# Calculated surface energy and mean nearest-neighbour distance of films with (10-10) faces that contain antimony

This table holds calculated surface energy and mean nearest-neighbour distance for 10 films with (10-10) faces that contain antimony. The method was PET-OMAD-S, and the program was UPET 0.3.1.

| crystal | crystal structure | film | surface energy (J/m²) | mean nearest-neighbour distance (Å) |
|---|---|---|---|---|
| CaHgSb(10-10) | P-62m | 20.7 Å | 0.32 | 3.02 |
| In6Sb5P(10-10) | P-3m1 | 3.7 Å | 0.44 | 2.90 |
| LiSbTe2(10-10) | P-3m1 | 14.8 Å | 0.25 | 2.88 |
| NaSnSb(10-10) | P6_3mc | 3.7 Å | 0.44 | 2.86 |
| PtSb(10-10) | NiAs type | 14.6 Å | 0.67 | 2.72 |
| Al2Ga3InSb6(10-10) | P31m | 19.7 Å | 0.50 | 2.65 |
| CuAuSb2(10-10) | P-3m1 | 11.1 Å | 0.51 | 2.64 |
| PtSb2(10-10) | P-3m1 | 13.8 Å | 0.83 | 2.64 |
| GaSb(10-10) | wurtzite | 15.2 Å | 0.45 | 2.62 |
| AlSb(10-10) | wurtzite | 3.8 Å | 0.51 | 2.62 |

The mean nearest-neighbour distance hardly separates Al2Ga3InSb6(10-10) (2.65 Å) from PtSb2(10-10) (2.64 Å). The surface energy does, at 0.50 J/m² and 0.83 J/m². In most cases, where the mean nearest-neighbour distance is larger, the surface energy is lower. PtSb(10-10) goes against this. Its mean nearest-neighbour distance is larger than that of GaSb(10-10) (2.72 Å against 2.62 Å). Yet its surface energy is higher (0.67 J/m² against 0.45 J/m²). The same break in the trend appears for PtSb2(10-10) and AlSb(10-10). The mean nearest-neighbour distance of PtSb2(10-10) (2.64 Å) is larger than that of AlSb(10-10) (2.62 Å). Even so, the surface energy of PtSb2(10-10) (0.83 J/m²) is higher than that of AlSb(10-10) (0.51 J/m²).